Calculations with PBE in VASP gave the degree of spin polarisation near the Fermi level and formation energy of 8 crystals of space group Cmmm, which are listed here.

| crystal | degree of spin polarisation (%) | formation energy (eV/atom) |
|---|---|---|
| RbBaFe4As4 | 63 | -0.3995 |
| RbKFe4As4 | 70 | -0.2851 |
| VWS4 | 13 | -0.5609 |
| VWSe4 | 15 | -0.3072 |
| CsRbFe4As4 | 72 | -0.2755 |
| CoAg | 73 | 0.4784 |
| VWO4 | 68 | -2.1524 |
| Fe3Co2Pt | 74 | -0.0487 |

The degree of spin polarisation near the Fermi level is mostly higher where the formation energy is higher, though not in every case. VWSe4 and VWO4 run against this tendency: VWSe4 has the higher formation energy (-0.3072 eV/atom against -2.1524 eV/atom), yet its degree of spin polarisation near the Fermi level is lower (15 % against 68 %).